# Table of electron affinity and minimum direct gap for films that contain germanium

The data set covers 10 films that contain germanium. Their electron affinity and minimum direct gap are computed values, from HSE06 calculations run in VASP. Geometry relaxation was done separately with PBE, and the resulting structures were used as they stood.

| crystal | crystal structure | film | electron affinity (eV) | minimum direct gap (eV) |
|---|---|---|---|---|
| NaGeN(11-20) | P6_3mc | 9.3 Å | 1.9 | 1.6 |
| Si3Ge2Sn(100) | Imm2 | 4.1 Å, H-capped | 3.0 | 2.3 |
| SiGe3Sn2(010) | Cm | 6.4 Å, H-capped | 3.2 | 2.2 |
| GeSn2Te2Se(11-20) | P3m1 | 4.3 Å | 3.7 | 1.5 |
| SiGe2C3(010) | Cm | 9.6 Å | 4.5 | 0.7 |
| TiGe2O6(001) | C2 | 5.9 Å | 4.5 | 4.5 |
| Ge2N2O(110) | Imm2 | 8.8 Å | 4.7 | 3.1 |
| ZnGeN2(11-20) | P3m1 | 9.6 Å | 4.8 | 1.1 |
| Ge3Br(0001) | – | 10 Å, H-capped, Br at the surface | 5.2 | 0.6 |
| GeSnO4(110) | I4_1md | 4.7 Å | 5.9 | 3.6 |

Across these entries, electron affinity does not follow minimum direct gap in any obvious way.